Listed below are 19 point defects in crystals that contain zinc together with their change in volume per atom and distance to the site's neighbours. All values were obtained from MACE-MPA-0+D3(BJ) calculations performed in MACE.

| crystal | crystal structure | defect | change in volume (%) | mean distance to neighbours (Å) |
|---|---|---|---|---|
| Zn2CdHgTe2Se2 | Pm | 25% Sb | 0.8 | 2.98 |
| Zn2CdTeS2 | P3m1 | Cl-doped, cell of 36 atoms | 1.5 | 2.75 |
| ZnHg2Te3 | C2 | Ag-doped, cell of 24 atoms | −1.5 | 2.73 |
| Zn3CdTeSe3 | Pmm2 | Cl-doped, cell of 32 atoms | 0.2 | 2.72 |
| Zn3CdHg2Te6 | P3m1 | Al-doped, cell of 36 atoms | −0.1 | 2.67 |
| Zn3Te2S | P3m1 | 12.5% Bi | −0.1 | 2.63 |
| MgZnSe2 | R3m | 25% P | −1.9 | 2.45 |
| MgZn3Se2S2 | P3m1 | Cu-doped, cell of 32 atoms | −0.2 | 2.40 |
| Mg3Zn3Se4S2 | P-4m2 | 16.7% Fe | −0.4 | 2.39 |
| Mg2ZnCdO4 | Cmmm | 25% F, −2% biaxial strain in the (110) plane | 8.1 | 2.27 |
| Mg2ZnO3 | P-3m1 | Na-doped, cell of 24 atoms | 1.9 | 2.23 |
| MgZn2O3 | P3m1 | Y-doped, cell of 36 atoms | 3.2 | 2.18 |
| ZnSiO3 | R32 | Fe-doped, cell of 40 atoms | 2.1 | 2.00 |
| Zn4SiSnO8 | I-4 | Li-doped, cell of 28 atoms | −1.0 | 1.97 |
| Zn3CdO4 | P3m1 | 16.7% Ga, +0.75% biaxial strain in the (0001) plane | 0.5 | 1.96 |
| Zn2In2CdO6 | R3m | 16.7% Ga | −0.3 | 1.91 |
| ZnAg2SiO4 | Pc | Ga-doped, cell of 32 atoms | 0.4 | 1.86 |
| ZnCdO2 | P3m1 | Al-doped, cell of 32 atoms | −0.4 | 1.83 |
| ZnBeO2 | P3m1 | Al-doped, cell of 36 atoms | −1.4 | 1.77 |

The values of the change in volume per atom and of the distance to the site's neighbours appear unrelated across these crystals. The 6 crystals that contain tellurium have a mean distance to the site's neighbours of 2.75 Å, compared with 2.09 Å for the others. Of the crystals listed, Zn2CdHgTe2Se2 with 25% Sb has the largest distance to the site's neighbours (2.98 Å) and Al-doped ZnBeO2 the smallest (1.77 Å).